Calculated electron affinity and band gap for single layers

Below are 14 single layers. For each one, the table gives electron affinity and band gap. The values come from PBE calculations in GPAW. The structures used here come from an earlier relaxation with r2SCAN.

```
crystal,electron affinity (eV),band gap (eV)
Ga2InTe3,3.51,1.511
Al6Se5S,3.86,1.957
HfSn3S8,5.78,0.789
Mg2ZnCl6,3.01,5.053
CaMg2Cl6,2.80,5.607
Cr2AsPS8,5.40,0.405
TiSn3S8,5.92,0.503
Al4Se3S,3.89,1.953
CrPS4,4.86,0.882
ZrSn2Se6,5.49,0.265
CrAsS4,5.53,0.323
WMoSeS3,4.02,1.646
GaIn5Te6,3.68,1.444
ZrSn3S8,5.84,0.714
```

Crystals with a larger electron affinity mostly have a smaller band gap. HfSn3S8 and Cr2AsPS8 are one exception. The electron affinity of HfSn3S8 is larger (5.78 eV against 5.40 eV). But its band gap is larger (0.789 eV against 0.405 eV). For the 9 crystals that contain sulfur, the mean band gap comes to 1.019 eV. For all other crystals, it comes to 2.776 eV.